The table below lists 14 crystals that contain indium with their mean nearest-neighbour distance, minimum optical phonon frequency, maximum zone-centre phonon frequency without LO shift and formation energy, all calculated with MACE-MPA-0 in MACE.

| crystal | mean nearest-neighbour distance (Å) | min. optical phonon at Γ (cm⁻¹) | max. phonon at Γ, no LO shift (cm⁻¹) | formation energy (eV/atom) |
|---|---|---|---|---|
| Ga2InAsP2 (P3m1) | 2.448 | 57.9 | 350.23 | -0.32 |
| ScAlInN3 (P3m1) | 2.188 | 120.3 | 614.71 | -0.91 |
| ScIn3N4 (P-43m) | 2.140 | 111.4 | 594.13 | -0.36 |
| ScGaIn4N6 (C2/m) | 2.275 | 28.2 | 549.78 | -0.12 |
| In7Sb3P4 (R3m) | 2.647 | 20.6 | 315.83 | -0.13 |
| InSbS2 (P-6m2) | 2.744 | -31.1 | 280.08 | -0.05 |
| YAl2InN4 (P3m1) | 1.985 | 51.5 | 729.44 | -0.93 |
| NbIn2SbO8 (Cm) | 1.984 | -58.5 | 874.71 | -1.94 |
| InIO3 (P6_3) | 2.262 | -389.2 | 399.47 | -0.55 |
| GaIn5N6 (Pmm2) | 2.112 | 63.0 | 600.21 | -0.02 |
| AlInAs2 (R3m) | 2.519 | 56.3 | 338.11 | -0.33 |
| TaNbIn2Fe4 (R-3m) | 2.675 | 110.5 | 222.96 | 0.03 |
| YInO3 (R32) | 2.209 | 123.1 | 556.32 | -2.67 |
| In3BiO6 (R3) | 2.185 | 99.1 | 543.48 | -1.61 |

There is a tendency for the mean nearest-neighbour distance to be smaller where the maximum zone-centre phonon frequency without LO shift is higher. The trend breaks for ScAlInN3 and ScIn3N4. Although ScAlInN3 has the higher maximum zone-centre phonon frequency without LO shift of the two (614.71 cm⁻¹ and 594.13 cm⁻¹), its mean nearest-neighbour distance is larger, at 2.188 Å against 2.140 Å.

The table lists imaginary phonon frequencies as negative numbers. If one appears, the structure in this form is not stable.